The table lists the maximum gap near the Fermi level, maximum atomic spin moment, distance to the site's neighbours and change in volume per atom of 12 point defects in crystals that contain oxygen, all calculated with PBE in the unnamed code.

| crystal | crystal structure | defect | max. gap near the Fermi level (eV) | max. spin moment of an atom (μB) | mean distance to neighbours (Å) | change in volume (%) |
|---|---|---|---|---|---|---|
| SiO2 | P3_121 | 4.17% Al | 5.456 | 0.1 | 1.745 | 1.22 |
| Y2Si2O7 | C2/m | 25% Ga | 4.609 | 0.2 | 1.840 | 3.72 |
| ScInSi2O7 | C2 | Cd-doped, cell of 44 atoms | 3.466 | 0.1 | 2.354 | 0.94 |
| HfO2 | P2_1/c | Bi-doped, cell of 24 atoms | 3.235 | 0.1 | 2.291 | 3.14 |
| Mg2As2O7 | C2/m | Si-doped, cell of 33 atoms | 3.057 | 0.3 | 1.636 | -1.07 |
| NaTi2BiO6 | C2/m | N-doped, cell of 30 atoms | 2.099 | 0.3 | 2.001 | -0.86 |
| MgO | wurtzite | 2.78% N | 2.035 | 0.6 | 2.064 | 0.32 |
| ZnSiO3 | C2/m | N-doped, cell of 30 atoms | 1.569 | 0.6 | 1.869 | 0.36 |
| Nb2O5 | Pbam | N-doped, cell of 28 atoms | 1.554 | 0.5 | 1.883 | 4.85 |
| MgZn2O3 | Pmm2 | N-doped, cell of 48 atoms | 0.846 | 0.5 | 2.023 | 0.36 |
| TiMn2SnO6 | R3 | In-doped, cell of 40 atoms | 0.655 | 4.0 | 2.202 | 0.81 |
| ZnCr2O4 | I4_1/amd | P-doped, cell of 28 atoms | 0.572 | 2.4 | 2.244 | 3.62 |

The maximum gap near the Fermi level and the maximum atomic spin moment broadly run against each other: crystals whose maximum gap near the Fermi level is larger mostly have a smaller maximum atomic spin moment. A departure from this is found for Y2Si2O7 with 25% Ga and Bi-doped HfO2. Although the maximum gap near the Fermi level of Y2Si2O7 with 25% Ga is larger (4.609 eV versus 3.235 eV), its maximum atomic spin moment is larger (0.2 μB versus 0.1 μB).

Of the crystals in the table, SiO2 with 4.17% Al has the largest maximum gap near the Fermi level, at 5.456 eV, and P-doped ZnCr2O4 the smallest, at 0.572 eV. A mean maximum gap near the Fermi level of 3.775 eV is found for the 4 crystals that contain silicon, and of 1.757 eV for the rest.